# Mean nearest-neighbour distance, minimum optical phonon frequency, Young's modulus and Poisson's ratio across crystals that contain molybdenum

Below are calculated mean nearest-neighbour distance, minimum optical phonon frequency, Young's modulus and Poisson's ratio for 15 crystals that contain molybdenum. Method: LDA, program: SIESTA 5.4.2.

| crystal | structure | mean nearest-neighbour distance (Å) | min. optical phonon at Γ (cm⁻¹) | Young's modulus (GPa) | Poisson's ratio |
|---|---|---|---|---|---|
| TaMoS4 | Pmmn | 2.406 | 27 | 99.9 | 0.25 |
| WMoTe4 | Pmma | 2.719 | 29 | 96.7 | 0.19 |
| MoTeSe | P-6m2 | 2.627 | 30 | 100.5 | 0.20 |
| WMo3Te8 | Pmm2 | 2.716 | 30 | 95.3 | 0.20 |
| WMoTe2Se2 | P-6m2 | 2.630 | 30 | 102.4 | 0.20 |
| PtMoTe4 | P-6m2 | 2.719 | 30 | 74.5 | 0.26 |
| WMo3S8 | Imm2 | 2.389 | 36 | 124.0 | 0.20 |
| MoTeSe | R3m | 2.594 | 142 | 94.0 | 0.22 |
| NiPtMo | Imm2 | 2.600 | 151 | 346.2 | 0.31 |
| ZrMoCN | R3m | 2.192 | 153 | 443.6 | 0.26 |
| HfMoN2 | P-3m1 | 2.194 | 160 | 528.0 | 0.23 |
| AgMo3 | Cu3Au type | 2.776 | 162 | 263.7 | 0.33 |
| MoTeS | R3m | 2.511 | 162 | 105.0 | 0.24 |
| TiNbMo2 | C2/m | 2.686 | 174 | 174.9 | 0.37 |
| MoN | WC type | 2.161 | 521 | 502.0 | 0.29 |

Crystals with a higher minimum optical phonon frequency mostly have a higher Young's modulus as well, though not in every case. This does not hold for PtMoTe4 and TaMoS4, though: the minimum optical phonon frequency of PtMoTe4 is higher (30 cm⁻¹ compared with 27 cm⁻¹), yet its Young's modulus is lower than that of TaMoS4 (74.5 GPa compared with 99.9 GPa). MoTeSe (R3m) and MoTeSe (P-6m2) are another exception: MoTeSe (R3m) has the higher minimum optical phonon frequency (142 cm⁻¹ against 30 cm⁻¹), yet its Young's modulus is lower (94.0 GPa against 100.5 GPa). The minimum optical phonon frequency hardly differs between HfMoN2 (160 cm⁻¹) and AgMo3 (162 cm⁻¹), yet the Young's modulus does: 528.0 GPa against 263.7 GPa.